The outward shift of the neighbours, defect formation energy and maximum shift of a host atom listed here for 8 aluminium vacancies in crystals that contain oxygen are calculated values. We obtained them with PET-OMat-S in UPET 0.3.1.

```
crystal     crystal structure                                      defect  mean outward shift of neighbours (Å)  defect formation energy (eV)  max. shift of a host atom (Å)
AlGa3O6                    R3                Al vacancy, cell of 39 atoms                                 0.213                         11.66                          0.248
ScZnAlO4                  R3m                Al vacancy, cell of 27 atoms                                 0.274                         11.17                          0.859
Al3GaO6                    R3  Al vacancy (site 2 of 3), cell of 39 atoms                                 0.162                         11.66                          0.176
Al2CuO4                  Imma  Al vacancy (4-fold site), cell of 27 atoms                                 0.232                          7.91                          0.305
ScAlBi2O6                  R3                Al vacancy, cell of 39 atoms                                 0.261                          9.96                          0.466
Al2GaInO6                  R3  Al vacancy (site 1 of 2), cell of 39 atoms                                 0.213                         11.34                          0.412
Al3InO6                    R3  Al vacancy (site 1 of 3), cell of 39 atoms                                 0.188                         11.24                          0.209
Al2Ga2GeO8                 Cm  Al vacancy (6-fold site), cell of 25 atoms                                 0.192                         12.19                          0.295
```

Across the table, a larger outward shift of the neighbours tends to go with a larger maximum shift of a host atom. The Al vacancy in AlGa3O6 and the Al vacancy in Al2Ga2GeO8 are an example where the tendency fails: the outward shift of the neighbours of the Al vacancy in AlGa3O6 is larger (0.213 Å against 0.192 Å), and still its maximum shift of a host atom, 0.248 Å, is smaller than the 0.295 Å found for the Al vacancy in Al2Ga2GeO8.

The defects are neutral. Their energies are given for atoms exchanged with the pure elements.